Values of work function and density of states near the Fermi level for 12 films with (001) faces are given below. They were computed with GPAW using PBE.

\begin{tabular}{lrrrr}
\hline
crystal & crystal structure & film & work function (eV) & DOS within 0.2 eV of the Fermi level (states/eV per atom) \\
\hline
ZrC(001) & – & 12 Å, Zr at the surface & 4.1 & 0.2 \\
MoGe(001) & P2\_13 & 7.5 Å & 4.2 & 0.7 \\
Nb3Mo2C5(001) & – & 11 Å, Mo at the surface & 4.3 & 0.5 \\
Fe2Ni2Pd(001) & – & 13 Å, Pd at the surface & 4.5 & 0.9 \\
ZrNi(001) & Cmcm & 8.1 Å & 3.9 & 1.0 \\
In(001) & fcc & 9.6 Å & 4.0 & 0.5 \\
S(001) & Cmmm & 12.9 Å & 4.7 & 0.5 \\
Cu(001) & – & 11 Å, Cu at the surface & 4.5 & 0.3 \\
CoNiSiGe(001) & P2\_1 & 4.6 Å & 4.5 & 0.8 \\
In2Ni3Bi2(001) & C2/m & 15.6 Å & 4.2 & 0.6 \\
Ni3Pd2(001) & Immm & 6.8 Å & 4.6 & 1.7 \\
TiNiSi(001) & Pnma & 7.0 Å & 3.9 & 1.0 \\
\hline
\end{tabular}

In this table, work function does not follow density of states near the Fermi level in any clear way.